Here we compare 18 crystals that contain titanium by their volume per atom and maximum atomic spin moment. All values come from calculations with PBE in Quantum ESPRESSO 7.5.

| crystal | volume per atom (Å³) | max. spin moment of an atom (μB) |
|---|---|---|
| TiFeO3 (Cmcm) | 9.90 | 3.5 |
| TiCrO3 (R3c) | 10.10 | 2.0 |
| Ti2TaN3 (P-6m2) | 10.25 | 0.3 |
| MgTi2CoO6 (R3) | 10.43 | 2.4 |
| TiNbO4 (P-4m2) | 10.57 | 0.4 |
| Li3Ti2SbO6 (C2/m) | 10.77 | 0.7 |
| Ti2NbVO8 (Cmm2) | 10.92 | 1.2 |
| TiMnO3 (R-3) | 10.98 | 3.9 |
| Ti3InO6 (R3) | 11.34 | 0.7 |
| TiVO4 (Pmn2_1) | 11.45 | 0.7 |
| Ti2MnCdO6 (R3) | 11.52 | 4.0 |
| LiTiPbH6 (F-43m) | 11.59 | 0.2 |
| TiCo3 (Cu3Au type) | 11.68 | 1.1 |
| TiFeS2 (P-3m1) | 14.53 | 2.6 |
| Ti2AlCo (R3m) | 15.09 | 0.5 |
| ZrTiCu2 (P4/mmm) | 15.96 | 0.4 |
| Ti2NbVS8 (Pmmm) | 19.51 | 0.9 |
| LiTi2Te4 (spinel) | 27.71 | 0.5 |

The maximum atomic spin moment ranges from 0.2 μB for LiTiPbH6 to 4.0 μB for Ti2MnCdO6. We find no clear pattern between the maximum atomic spin moment and the volume per atom in these crystals. Crystals that contain lithium, 3 in this table, reach a mean maximum atomic spin moment of 0.5 μB, while the others average 1.6 μB.